Calculated elastic constant C44, Poisson's ratio and volume per atom for crystals of space group P4/mmm

The table lists elastic constant C44, Poisson's ratio and volume per atom for 7 crystals of space group P4/mmm. All values were calculated with PET-OMAD-S in UPET.

| crystal | C44 (GPa) | Poisson's ratio | volume per atom (Å³) |
|---|---|---|---|
| TiTaW2 | 44 | 0.40 | 16.054 |
| Ta5W4Mo | 56 | 0.38 | 16.480 |
| AgPt | 62 | 0.36 | 15.655 |
| CuAg | 68 | 0.36 | 14.021 |
| KZn4As3 | 11 | 0.30 | 21.107 |
| K2NiCl4 | 6 | 0.27 | 27.808 |
| Sc2AlBN4 | 157 | 0.19 | 9.560 |

Sort the rows by volume per atom, and the elastic constant C44 mostly falls. One exception is Ta5W4Mo. Its volume per atom is larger than that of TiTaW2, 16.480 Å³ against 16.054 Å³. Yet its elastic constant C44 is higher, 56 GPa against 44 GPa. K2NiCl4 has the largest volume per atom in the table, 27.808 Å³. Sc2AlBN4 has the smallest volume per atom, 9.560 Å³.